### Films with (001) faces that contain oxygen compared by surface energy and band gap

The following table gives calculated surface energy and band gap for 13 films with (001) faces that contain oxygen. The calculations used LDA and were carried out in SIESTA.

| crystal | crystal structure | film | surface energy (J/m²) | band gap (eV) |
|---|---|---|---|---|
| NbInO4(001) | P2/c | 5.1 Å | 1.5 | 2.4 |
| Sr2CrO4(001) | I4/mmm | 12.6 Å | 0.9 | 0.0 |
| TaNO(001) | P2_1/c | 10.1 Å | 2.2 | 1.7 |
| SnO2(001) | rutile | 6.4 Å | 2.1 | 0.6 |
| Ca2CuO3(001) | Immm | 18.1 Å | 1.1 | 0.0 |
| ZrTiO4(001) | I4_1/a | 10.4 Å | 1.5 | 3.1 |
| MgO(001) | rock salt | 8.5 Å | 1.3 | 4.0 |
| SbO2(001) | C2/c | 11.7 Å | 1.8 | 0.0 |
| CdO(001) | rock salt | 7.0 Å | 1.0 | 0.0 |
| TiO2(001) | C2/m | 6.3 Å | 0.8 | 2.5 |
| HfSO(001) | P2_13 | 8.4 Å | 1.9 | 2.0 |
| SrWO4(001) | I4_1/a | 8.9 Å | 0.7 | 4.2 |
| Ba2IrO4(001) | I4/mmm | 19.6 Å | 0.7 | 0.0 |

The band gap and the surface energy of these crystals do not follow each other in any clear way.